### Results for crystals of space group Cm: lattice parameter c, Young's modulus and transverse speed of sound

For 6 crystals of space group Cm, lattice parameter c, Young's modulus and transverse speed of sound were calculated with r2SCAN using the unnamed plane-wave code. The results are given below. The mean atomic mass follows directly from the composition and is not a calculation result.

| crystal | c (Å) | Young's modulus (GPa) | mean atomic mass (u) | transverse speed of sound (km/s) |
|---|---|---|---|---|
| ZnCdO2 | 5.425 | 74.6 | 52.4 | 2.06 |
| AlIn2AsP2 | 5.826 | 95.3 | 65.6 | 2.91 |
| GaIn2AsP2 | 5.837 | 96.3 | 72.7 | 2.78 |
| In2BAsP2 | 5.663 | 113.1 | 62.9 | 3.00 |
| Si2GeSn3N8 | 5.991 | 307.5 | 42.6 | 4.33 |
| SiGe2Sn3N8 | 6.040 | 325.5 | 45.8 | 4.40 |

Where the transverse speed of sound is higher, the Young's modulus is usually higher too. AlIn2AsP2 and GaIn2AsP2 do not follow this tendency. AlIn2AsP2 has the higher transverse speed of sound (2.91 km/s against 2.78 km/s), but its Young's modulus is lower (95.3 GPa against 96.3 GPa). Of the crystals listed, 3 contain indium. Their mean Young's modulus is 101.6 GPa, against 235.9 GPa for the others. Of all entries, SiGe2Sn3N8 shows the highest Young's modulus (325.5 GPa) and ZnCdO2 the lowest (74.6 GPa).